In this example we computed the work function and density of states near the Fermi level of 10 films that contain tin. Every calculation used PBE and was run in CP2K. All structures had been relaxed with PBEsol before we ran the calculations described here.

| crystal | crystal structure | film | work function (eV) | DOS within 0.2 eV of the Fermi level (states/eV per atom) |
|---|---|---|---|---|
| CoSn2(101) | I4/mcm | 4.1 Å | 4.40 | 1.030 |
| CoAg2Sn(100) | P4/nmm | 6.1 Å | 4.29 | 0.878 |
| SnSb(110) | rock salt | 4.3 Å | 4.75 | 0.788 |
| Ni6Cu2AuSn3(10-10) | P-3m1 | 3.6 Å | 4.41 | 0.644 |
| MnSn2(101) | I4/mcm | 10.3 Å | 4.34 | 0.580 |
| Ni3Sn2Sb2(001) | C2/m | 5.1 Å | 4.29 | 0.573 |
| HfSn2(0001) | P6_222 | 12.6 Å | 4.11 | 0.553 |
| Cu3Sn(0001) | P6_3/mmc | 4.2 Å | 4.45 | 0.509 |
| Cu2AuSn(100) | Ama2 | 6.5 Å | 4.57 | 0.393 |
| PdPtSnSb(11-20) | P3m1 | 4.1 Å | 4.48 | 0.300 |

In this set of crystals, the work function told us little about the density of states near the Fermi level. We saw no clear pattern between them. We compared CoSn2(101) and Ni6Cu2AuSn3(10-10), which had nearly the same work function: 4.40 eV and 4.41 eV. Their density of states near the Fermi level came out clearly different, at 1.030 states/eV per atom and 0.644 states/eV per atom.